### Table of elastic constant C12, elastic constant C11 and minimum optical phonon frequency for crystals that contain titanium

In this exercise we work with 8 crystals that contain titanium, whose elastic constant C12, elastic constant C11 and minimum optical phonon frequency were computed at the MACE-MPA-0 level in MACE 0.3.16.

```
crystal           C12 (GPa)  C11 (GPa)  min. optical phonon at Γ (cm⁻¹)
TiMo3N4 (R-3m)        228.7      440.8                           -99.78
TiFeNiPt (P4mm)       224.4      183.1                           125.22
TiNbVN3 (P3m1)        161.8      428.9                           121.13
Ti2Pt2SiGe (R3m)      131.6      248.9                            81.11
Ti2CoO4 (spinel)      131.4      224.6                           125.04
TiTaNbRu3 (P4mm)      116.4      329.6                            61.78
TiCdSO2 (P4/mmm)       98.8      351.4                          -175.49
TiAlCu (I4mm)          96.3      178.0                           153.51
```

Next, set minimum optical phonon frequency against elastic constant C11. On the whole, the crystals with a higher minimum optical phonon frequency are those with a lower elastic constant C11. TiNbVN3 runs against this trend. Its minimum optical phonon frequency is higher than that of TiTaNbRu3 (121.13 cm⁻¹ against 61.78 cm⁻¹), yet its elastic constant C11 is higher (428.9 GPa against 329.6 GPa). Reading down the column, TiAlCu has the highest minimum optical phonon frequency, 153.51 cm⁻¹, and TiCdSO2 the lowest, -175.49 cm⁻¹.

In the table, a negative frequency stands for an imaginary one. An imaginary frequency means that the structure is not stable in this form.